SIESTA 5.4.2 calculations at the PBE level supplied the densities of states near the Fermi level of the 8 crystals of space group R-3m collected here. Before these calculations, the crystal structures were relaxed with PBEsol. The mean atomic mass is not a calculated result. It follows directly from the chemical formula.

```
crystal     mean atomic mass (u)  DOS within 0.2 eV of the Fermi level (states/eV per atom)
Ti2C                       35.91                                                       0.61
ZrAlN2                     36.55                                                       0.24
Al4CoNiRu2                 53.46                                                       0.21
ZrHfN2                     74.43                                                       0.31
Ti4FeCoIr2                 86.34                                                       0.61
ZrHf4C5                    86.52                                                       0.14
Ta5CN4                     97.28                                                       0.37
Ir6GeAs                   162.61                                                       0.80
```

As far as this table goes, mean atomic mass and density of states near the Fermi level appear unrelated.